## Calculated maximum atomic spin moment, volume per atom and formation energy for crystals of space group I4/mmm

The table lists 12 crystals of space group I4/mmm with their maximum atomic spin moment, volume per atom and formation energy. I calculated all values with PBE+U in VASP.

| crystal | max. spin moment of an atom (μB) | volume per atom (Å³) | formation energy (eV/atom) |
|---|---|---|---|
| Li4Ni3O3F4 | 1.8 | 8.90 | −2.33 |
| Na2Y2Mn3O10 | 3.0 | 11.48 | −2.42 |
| GdAl4Ga4Ni4 | 6.9 | 14.56 | −0.49 |
| Sr5Mn2BiO10 | 3.6 | 14.62 | −2.61 |
| VCr3F12 | 2.9 | 14.80 | −3.07 |
| Sr2MnTl2O6 | 3.8 | 15.03 | −2.03 |
| Rb2KMn2F7 | 4.7 | 17.26 | −3.02 |
| BaEu2Cu4Si16 | 6.7 | 17.99 | −0.06 |
| Eu3Rh4Si16 | 6.7 | 18.04 | −0.40 |
| EuAl8Ga4 | 6.7 | 18.84 | −0.04 |
| Cs2RbMnF6 | 3.8 | 20.74 | −2.99 |
| Eu3Pt4Ge16 | 6.8 | 21.28 | −0.39 |

The highest formation energy in the table belongs to EuAl8Ga4, at −0.04 eV/atom, and the lowest to VCr3F12, at −3.07 eV/atom. The maximum atomic spin moment and the formation energy tend to rise together in this table. Rb2KMn2F7 and Li4Ni3O3F4 do not fit the tendency. With 4.7 μB against 1.8 μB, Rb2KMn2F7 has the larger maximum atomic spin moment, while its formation energy of −3.02 eV/atom is lower than the −2.33 eV/atom of Li4Ni3O3F4. Likewise, GdAl4Ga4Ni4 and BaEu2Cu4Si16 do not follow the pattern. The larger maximum atomic spin moment belongs to GdAl4Ga4Ni4 (6.9 μB vs. 6.7 μB for BaEu2Cu4Si16), while the formation energy of GdAl4Ga4Ni4, −0.49 eV/atom, is lower than that of BaEu2Cu4Si16, −0.06 eV/atom. For the 4 entries that contain europium, the mean formation energy comes to −0.22 eV/atom. For the others it is −2.37 eV/atom.